For 8 point defects in crystals that contain magnesium we calculated the defect formation energy, maximum shift of a host atom and outward shift of the neighbours with PET-OMAD-S in UPET 0.3.1. The values are set out in the following table.

```
crystal    crystal structure                                                                  defect  defect formation energy (eV)  max. shift of a host atom (Å)  mean outward shift of neighbours (Å)
La6MgAl               P4/mmm              La vacancy (next to 2 Al, 8 La and 2 Mg), cell of 31 atoms                          0.94                           0.56                                 -0.14
MgZn2            cubic Laves                                            Zn vacancy, cell of 23 atoms                          0.31                           0.09                                 -0.08
CaMg2               P6_3/mmc                                     Mg-on-Ca antisite, cell of 36 atoms                          0.14                           0.08                                 -0.03
MgIn7                  Fm-3m                     Mg-on-In antisite (next to 12 In), cell of 32 atoms                         -0.26                           0.03                                 -0.03
LiMgPt4                  P-6                                     Pt-on-Mg antisite, cell of 36 atoms                          1.61                           0.10                                 -0.02
Mg3Sb2                 P-3m1  Sb vacancy, −1.5% biaxial strain in the (0001) plane, cell of 44 atoms                          0.83                           0.55                                 -0.02
MgAu               CsCl type                                     Mg-on-Au antisite, cell of 32 atoms                          2.08                           0.13                                  0.11
MgCdSn2O6                 R3                                     Cd-on-Mg antisite, cell of 40 atoms                          3.61                           0.17                                  0.11
```

For defect formation energy, the extremes are the Cd-on-Mg antisite in MgCdSn2O6 at 3.61 eV and the Mg-on-In antisite in MgIn7 at -0.26 eV, the former being the highest and the latter the lowest in the table. The data suggest that the defect formation energy is generally higher for crystals with a larger outward shift of the neighbours. Compare the Mg-on-Ca antisite in CaMg2 with the La vacancy in La6MgAl: outward shift of the neighbours -0.03 Å against -0.14 Å, defect formation energy 0.14 eV against 0.94 eV. Here the larger outward shift of the neighbours comes with a lower defect formation energy, contrary to the tendency. Defect energies are given for neutral defects, with atoms exchanged with the pure elements.